Density, maximum zone-centre phonon frequency without LO shift and minimum optical phonon frequency for a set of crystals that contain manganese

This section reports the density, maximum zone-centre phonon frequency without LO shift and minimum optical phonon frequency of 7 crystals that contain manganese. The values were computed at the MACE-MPA-0 level using MACE. The mean atomic mass requires no calculation of the crystal. It is fixed by the composition.

```
crystal	density (g/cm³)	max. phonon at Γ, no LO shift (cm⁻¹)	mean atomic mass (u)	min. optical phonon at Γ (cm⁻¹)
SrV4Mn3O12 (Im-3)	4.9	418.3	32	-269
Ba2MnSiS6 (P-3m1)	4.0	358.1	55	38
MnPbS3 (P6_3mc)	5.8	312.0	72	-87
Mn2Cd2AsP (P4mm)	7.2	301.0	73	66
Hf3TaNbMn (R3m)	12.5	262.1	144	-43
MnCo6Pt (P4/mmm)	10.6	211.3	75	101
Mn2TeSe (P3m1)	4.4	199.4	79	39
```

The minimum optical phonon frequency ranges from −269 cm⁻¹ for SrV4Mn3O12 to 101 cm⁻¹ for MnCo6Pt. A higher minimum optical phonon frequency usually goes together with a lower maximum zone-centre phonon frequency without LO shift in this table. The tendency does not hold for Ba2MnSiS6 and MnPbS3. Of the two, Ba2MnSiS6 has the higher minimum optical phonon frequency, at 38 cm⁻¹ compared with −87 cm⁻¹. Its maximum zone-centre phonon frequency without LO shift, however, is higher: 358.1 cm⁻¹ compared with 312.0 cm⁻¹. In this table, an imaginary frequency is written as a negative one. Any negative entry therefore signals an instability of the structure in this form. Not all of these crystals are necessarily possible to make. Calculations of this kind cannot show this, and some crystals exist only on paper.